Computed density and volume per atom for crystals that contain lutetium

The table below lists the density and volume per atom of 6 crystals that contain lutetium, calculated at the LDA level with VASP.

```
crystal     structure  density (g/cm³)  volume per atom (Å³)
Ba3Lu      Cu3Au type             5.58                 43.63
Na3Lu      Cu3Au type             3.30                 30.67
LuSc           P4/mmm             7.61                 23.99
LiLu             Imma             6.71                 22.50
LuBi2ClO4      P4/mmm             9.24                 15.55
LuPd3B          Pm-3m            11.36                 14.76
```

Of all entries, LuPd3B shows the highest density, 11.36 g/cm³, and Na3Lu the lowest, 3.30 g/cm³. A lower density is mostly found in crystals whose volume per atom is larger. This trend does not hold for every pair, however. Of Ba3Lu and Na3Lu, Ba3Lu has the larger volume per atom (43.63 Å³ against 30.67 Å³), yet its density (5.58 g/cm³) is higher than that of Na3Lu (3.30 g/cm³). The higher density of Ba3Lu compared with Na3Lu, despite its larger volume per atom, follows from its heavier atoms. The mean atomic mass is 146.74 u for Ba3Lu and 60.98 u for Na3Lu.